For 12 crystals that contain titanium, the shear modulus, volume per atom, formation energy and bulk modulus were calculated with MACE-MPA-0 using MACE 0.3.16. The results are given in the table below.

\begin{tabular}{lrrrrr}
\hline
crystal & structure & shear modulus (GPa) & volume per atom (Å³) & formation energy (eV/atom) & bulk modulus (GPa) \\
\hline
Ca2TiGeO6 & R3 & 58 & 12.2 & -2.823 & 135.12 \\
Sr2TiIrO6 & P4/mbm & 61 & 12.5 & -2.529 & 162.45 \\
TiSnO4 & Cmmm & 94 & 11.6 & -2.482 & 187.17 \\
ZrTiCr2N4 & P2/m & 94 & 9.7 & -1.019 & 222.34 \\
Ti2V2CN & Pm & 100 & 11.8 & -0.878 & 236.14 \\
TiTa2NbV2C4 & Pm & 110 & 11.9 & -0.565 & 253.48 \\
Ti3NbAl12 & Im-3m & 61 & 15.6 & -0.364 & 118.22 \\
Ti4TaAl9Mo2 & Pmmm & 56 & 15.7 & -0.336 & 157.51 \\
TiMn4Al8 & I4/mmm & 72 & 14.2 & -0.309 & 98.64 \\
CaTiCd4Sb4 & P2/m & 12 & 27.1 & -0.205 & 42.87 \\
TiTa2Co8W & P3m1 & 73 & 12.5 & -0.185 & 212.04 \\
LiTi4CuAg2 & P4mm & 30 & 16.7 & -0.050 & 73.87 \\
\hline
\end{tabular}

On the whole, the shear modulus and the volume per atom moved in opposite directions: crystals whose shear modulus was higher mostly had a smaller volume per atom. For TiMn4Al8 and Ca2TiGeO6, the relation was reversed: TiMn4Al8 had the higher shear modulus (72 GPa, compared with 58 GPa), yet its volume per atom (14.2 Å³) was larger than that of Ca2TiGeO6 (12.2 Å³).

Another exception concerned TiTa2NbV2C4 and ZrTiCr2N4. The shear modulus of TiTa2NbV2C4, 110 GPa, was higher than the 94 GPa of ZrTiCr2N4, whereas its volume per atom, 11.9 Å³, was larger than the 9.7 Å³ found for ZrTiCr2N4. The volume per atom ranged from 9.7 Å³ for ZrTiCr2N4 to 27.1 Å³ for CaTiCd4Sb4.